**Table: formation energy and mean nearest-neighbour distance for crystals of space group R-3m that contain sulfur**

Below are calculated formation energy and mean nearest-neighbour distance for 12 crystals of space group R-3m that contain sulfur. The method throughout is PBE, and the code is VASP. Keep in mind that the mean atomic mass is fixed by the formula and is not an output of the calculations.

| crystal | formation energy (eV/atom) | mean nearest-neighbour distance (Å) | mean atomic mass (u) |
|---|---|---|---|
| Ni2SO | -0.3647 | 2.21 | 41.36 |
| Al2CS | -0.3960 | 2.22 | 24.51 |
| Ti2Ni3S2 | -0.4346 | 2.31 | 47.99 |
| In2Ni3S2 | -0.4151 | 2.33 | 67.12 |
| CdZnS2 | -0.4773 | 2.62 | 60.48 |
| HfSnS4 | -0.6326 | 2.66 | 70.91 |
| Zr4HfS10 | -1.2605 | 2.70 | 57.60 |
| CdSn3S4 | -0.4188 | 2.87 | 74.60 |
| CaSnS2 | -1.2500 | 2.88 | 55.73 |
| Sn2SeS | -0.4260 | 2.96 | 87.11 |
| Pb5SeS4 | -0.5477 | 3.02 | 124.32 |
| Pb5Se3S2 | -0.5573 | 3.06 | 133.70 |

Where the mean nearest-neighbour distance is larger, the mean atomic mass is usually higher too. Take CaSnS2 (mean nearest-neighbour distance 2.88 Å, mean atomic mass 55.73 u) and In2Ni3S2 (mean nearest-neighbour distance 2.33 Å, mean atomic mass 67.12 u). The first has the larger mean nearest-neighbour distance, but its mean atomic mass is lower, which goes against the trend. The mean nearest-neighbour distance ranges from 2.21 Å for Ni2SO up to 3.06 Å for Pb5Se3S2.